### Calculated effective electron mass and minimum direct gap of crystals that contain aluminium

We calculate the effective electron mass and minimum direct gap of 10 crystals that contain aluminium with vdW-DF-cx, using SIESTA 5.4.2, and collect the results in the table below. The crystal structures used here are relaxed beforehand with r2SCAN. The column for mean atomic mass comes from the formula alone.

```
crystal            mean atomic mass (u)  electron mass (mₑ)  minimum direct gap (eV)
AlAu2BiO4 (P-3m1)                 86.74               0.323                      1.1
Al2GaInSbAs3 (P1)                 73.13               0.052                      0.4
AlIn2As2P (Cm)                    72.91               0.055                      0.7
Al3SbAs2 (P3m1)                   58.76               0.333                      0.7
Al2GaInSbP3 (P1)                  56.65               0.145                      0.7
LuSc2AlO6 (P-6m2)                 38.79               0.583                      3.5
LaYAl2O6 (P4/mmm)                 37.78               0.491                      3.5
Al5InN6 (Cm)                      27.81               0.318                      2.8
YAl3O6 (C2/m)                     26.58               0.396                      4.7
Al3BP2N2 (P-4m2)                  22.71               0.368                      0.5
```

Crystals with a larger effective electron mass mostly have a larger minimum direct gap as well. One departure is seen for Al3BP2N2, whose effective electron mass of 0.368 mₑ is larger than the 0.318 mₑ of Al5InN6, while its minimum direct gap of 0.5 eV is smaller than the 2.8 eV of Al5InN6. For minimum direct gap, the values run between 0.4 eV for Al2GaInSbAs3 and 4.7 eV for YAl3O6.